# Calculated volume per atom and density for crystals that contain caesium

This brief covers 9 crystals that contain caesium. For each, it gives volume per atom and density. The values come from PBE calculations run in VASP.

```
crystal  structure  volume per atom (Å³)  density (g/cm³)
CsRe2     fluorite                 21.11               13
CsSb2       P4/nmm                 45.19                5
CsAs2       P6/mmm                 34.77                5
Cs2Ge3        P4mm                 39.41                4
CsH4          P6mm                 11.37                4
CsGa        P4/mmm                 43.93                4
Cs3C2        Pm-3m                 47.85                3
Cs2Al       P4/nmm                 63.45                3
CsBe2     fluorite                 46.21                2
```

Cs2Al has the largest volume per atom in the table: 63.45 Å³. CsH4 has the smallest: 11.37 Å³. Sorting by volume per atom roughly reverses the order by density. The crystals with a larger volume per atom mostly show a lower density. CsSb2 and CsH4 form an exception. CsSb2 has a larger volume per atom (45.19 Å³ against 11.37 Å³). Its density is higher all the same (5 g/cm³ against 4 g/cm³). CsSb2 has the larger volume per atom. It is still the denser of the two. Its atoms are heavier on average: 125 u against 27 u for CsH4. Density is mean atomic mass over volume per atom. The heavier atoms therefore account for the difference.